## Calculated band gaps, crystals with the zinc-blende structure

The band gaps given here for 7 crystals with the zinc-blende structure came from BLYP calculations run in VASP. Mean atomic masses were taken from the formulas, not from the calculations.

| crystal | band gap (eV) | mean atomic mass (u) |
|---|---|---|
| AlN | 3.65 | 20.5 |
| SiC | 1.73 | 20.0 |
| BP | 1.58 | 20.9 |
| CdTe | 0.32 | 120.0 |
| HgS | 0.00 | 116.3 |
| InAs | 0.00 | 94.9 |
| MnO | 0.00 | 35.5 |

In most pairs of crystals, the one with the higher mean atomic mass had the smaller band gap. An example that did not follow was CdTe against InAs. The mean atomic mass was 120.0 u for CdTe and 94.9 u for InAs, yet the band gap of CdTe (0.32 eV) was larger than that of InAs (0.00 eV). AlN and BP showed that a similar mean atomic mass (20.5 u against 20.9 u) need not mean a similar band gap: they had 3.65 eV and 1.58 eV.

The band gaps here were computed with BLYP, which usually gives smaller values than measurement.